So far, 9 crystals that contain aluminium have been calculated with PBE in VASP 6.6.1, and their Fermi velocity, formation energy and mean nearest-neighbour distance are listed in the table. Unlike the other columns, the mean atomic mass comes from the formula and not from the calculations.

```
crystal	structure	mean Fermi velocity (×10⁵ m/s)	formation energy (eV/atom)	mean nearest-neighbour distance (Å)	mean atomic mass (u)
AlNiCu2	F-43m	8.0	-0.2697	2.51	53.2
Al2Ni	Immm	7.7	-0.3973	2.55	37.6
AlWAsC	P3m1	6.4	0.3153	2.15	74.4
Al2NiRu	P4/mmm	5.3	-0.6939	2.56	53.4
AlCuIr	half-Heusler	4.8	0.0169	2.47	94.2
Al2AsN	P-4m2	4.8	-0.5692	2.10	35.7
TiAlCu2	P4mm	3.6	-0.1963	2.57	50.5
ZrHfAlPt	F-43m	2.3	-0.3662	2.87	122.9
Al2CoNi	R3m	2.2	-0.0954	2.47	42.9
```

No clear connection between Fermi velocity and mean nearest-neighbour distance appears in these results. At 8.0 ×10⁵ m/s, the Fermi velocity of AlNiCu2 is the highest in the set, while Al2CoNi comes lowest with 2.2 ×10⁵ m/s.